Effective hole mass, band gap and minimum optical phonon frequency of crystals that contain lead: calculated values

The table lists the effective hole mass, band gap and minimum optical phonon frequency of 10 crystals that contain lead, which I calculated with LDA in VASP 6.6.1.

| crystal | structure | hole mass (mₑ) | band gap (eV) | min. optical phonon at Γ (cm⁻¹) |
|---|---|---|---|---|
| CsPbBr2F | P4/mmm | 0.2 | 1.447 | −66.08 |
| RbKPb2O3 | R-3m | 0.3 | 1.365 | −133.88 |
| MgPbSe2 | P3m1 | 0.5 | 0.786 | 16.01 |
| Zr2SnPbO6 | Pmm2 | 0.5 | 1.490 | −93.67 |
| Hf2SnPbO6 | Amm2 | 0.5 | 2.216 | −102.93 |
| ZrSnPb2O6 | P4mm | 0.6 | 2.296 | −83.41 |
| BaZr2PbO6 | Pm | 0.7 | 3.272 | −50.56 |
| Ca2ZrPbO6 | P4/mmm | 0.8 | 2.292 | −244.12 |
| ZrSnPb2O6 | R3m | 0.8 | 2.950 | −106.08 |
| SnPbBi2O6 | R3 | 1.3 | 2.042 | 83.11 |

There is no clear pattern connecting the band gap with the minimum optical phonon frequency in these data. Taking the 5 crystals that contain zirconium separately, I get a mean minimum optical phonon frequency of −115.57 cm⁻¹. The other crystals average −40.75 cm⁻¹. Of all entries, SnPbBi2O6 shows the highest minimum optical phonon frequency, at 83.11 cm⁻¹, while the lowest minimum optical phonon frequency belongs to Ca2ZrPbO6, at −244.12 cm⁻¹. The band gaps here come from LDA, which usually gives values smaller than measured ones. I list imaginary phonon frequencies as negative numbers in the table. Any such value means the structure is not stable as given.